### Crystals that contain tantalum: band gaps

The calculations cover 10 crystals that contain tantalum. They were run with LDA in GPAW 26.7.0. The table collects the resulting band gaps. The crystal structures were relaxed beforehand with PBE. Mean atomic mass needs no calculation of the crystal. The formula fixes it. Calculations of this kind do not show whether all of these crystals can be made. Some of them exist only on paper.

| crystal | structure | band gap (eV) | mean atomic mass (u) |
|---|---|---|---|
| HfTaSiGe | Pmn2_1 | 0.000 | 115.04 |
| TaVGe2 | R-3m | 0.000 | 94.29 |
| HfTaFe4 | P6_3mc | 0.000 | 97.14 |
| TaVC2 | R-3m | 0.000 | 63.98 |
| Na3Ta2NbO9 | P-3m1 | 1.901 | 44.52 |
| K2TaNbO6 | Pmm2 | 2.029 | 44.80 |
| ScTaO4 | P-4m2 | 2.487 | 48.32 |
| Mg2ScTaO6 | Pmm2 | 2.496 | 37.05 |
| ScTaO4 | Pbcn | 2.893 | 48.32 |
| TaAlO4 | C2/m | 3.949 | 45.32 |

Crystals with a larger band gap mostly have a lower mean atomic mass. This is a tendency, not a strict rule. ScTaO4 (Pbcn) and Na3Ta2NbO9 do not fit the tendency. ScTaO4 (Pbcn) has a larger band gap (2.893 eV, against 1.901 eV for Na3Ta2NbO9). Its mean atomic mass is higher all the same (48.32 u, against 44.52 u). The mean band gap is 2.626 eV for the 6 crystals that contain oxygen. It is 0.000 eV for the others.